**Table of elastic constant C44, bulk modulus and Poisson's ratio for crystals of space group P3m1**

Calculated values of elastic constant C44, bulk modulus and Poisson's ratio are tabulated for 14 crystals of space group P3m1. The method is rVV10 and the unnamed program. The mean atomic mass needs no calculation beyond the formula itself.

| crystal | C44 (GPa) | bulk modulus (GPa) | mean atomic mass (u) | Poisson's ratio |
|---|---|---|---|---|
| SnBiBr | 4.35 | 30.12 | 136 | 0.432 |
| Zr4Te3Se3S2 | 3.81 | 35.17 | 87 | 0.369 |
| InGe2BiS5 | 15.89 | 41.54 | 70 | 0.335 |
| Hf2Te3Se | 6.55 | 33.30 | 136 | 0.300 |
| Sc3GeSbSe7 | 13.01 | 38.68 | 74 | 0.276 |
| Pt2TeSe2S | 25.75 | 53.76 | 118 | 0.268 |
| AsTeI | 13.64 | 28.53 | 110 | 0.264 |
| Bi5SbTe7Se2 | 25.30 | 35.47 | 148 | 0.262 |
| Ga3InTe4 | 10.21 | 25.88 | 104 | 0.262 |
| ScGeSnSbTe5 | 29.04 | 39.90 | 111 | 0.255 |
| W4TeS7 | 14.44 | 57.62 | 91 | 0.231 |
| CaAlSiH | 34.36 | 53.96 | 24 | 0.213 |
| BaAlSiH | 39.34 | 49.78 | 48 | 0.196 |
| SrAlSiH | 38.47 | 52.03 | 36 | 0.194 |

The extremes of bulk modulus are W4TeS7 with 57.62 GPa and Ga3InTe4 with 25.88 GPa. There is a general tendency for the bulk modulus to increase with the elastic constant C44. ScGeSnSbTe5 and W4TeS7 go against this: ScGeSnSbTe5 has the higher elastic constant C44 (29.04 GPa against 14.44 GPa), yet its bulk modulus is lower (39.90 GPa against 57.62 GPa). The tendency also fails for AsTeI and Zr4Te3Se3S2. Although AsTeI has the higher elastic constant C44 of the two (13.64 GPa, against 3.81 GPa for Zr4Te3Se3S2), its bulk modulus is lower: 28.53 GPa as opposed to 35.17 GPa. Compare Pt2TeSe2S and Bi5SbTe7Se2: the elastic constant C44 is 25.75 GPa and 25.30 GPa, practically the same, but the bulk modulus is 53.76 GPa and 35.47 GPa.

These results say nothing about whether every crystal listed can actually be made. Some of them exist only on paper.